**Results for films that contain magnesium: band gap, electron affinity and ionisation energy**

We calculated the band gap, electron affinity and ionisation energy of 11 films that contain magnesium. The calculations used r2SCAN and were run in VASP 6.6.1. The structures used here were relaxed with PBE before these calculations were made.

| crystal | crystal structure | film | band gap (eV) | electron affinity (eV) | ionisation energy (eV) |
|---|---|---|---|---|---|
| Mg2Pb(111) | antifluorite | 12.0 Å | 0.2 | 3.16 | 3.391 |
| CaMg2Bi2(11-20) | P-3m1 | 9.6 Å | 1.0 | 3.29 | 4.319 |
| Mg5CdO6(100) | C2/m | 9.2 Å | 1.5 | 3.11 | 4.593 |
| MgSiN2(11-20) | P3m1 | 9.3 Å | 2.1 | 2.79 | 4.890 |
| MgSiSb2(010) | Pna2_1 | 13.5 Å | 1.0 | 4.14 | 5.108 |
| MgPbTeSe(11-20) | R3m | 8.5 Å | 1.9 | 3.38 | 5.308 |
| LiMgH3(11-20) | R3c | 5.0 Å | 3.5 | 1.96 | 5.450 |
| Sr2MgWO6(100) | I4/m | 11.3 Å | 2.3 | 3.24 | 5.558 |
| MgZnO2(11-20) | R3m | 9.8 Å | 2.3 | 3.45 | 5.773 |
| MgS(001) | rock salt | 13.1 Å | 3.4 | 2.42 | 5.781 |
| MgTe(11-20) | wurtzite | 11.5 Å | 3.2 | 2.94 | 6.164 |

In general, a higher ionisation energy goes with a larger band gap. Compare MgZnO2(11-20) with LiMgH3(11-20). The ionisation energy is 5.773 eV for MgZnO2(11-20) and 5.450 eV for LiMgH3(11-20). The band gap is 2.3 eV for MgZnO2(11-20) and 3.5 eV for LiMgH3(11-20), so it is smaller for the crystal with the higher ionisation energy. The band gap ranges from 0.2 eV for Mg2Pb(111) to 3.5 eV for LiMgH3(11-20).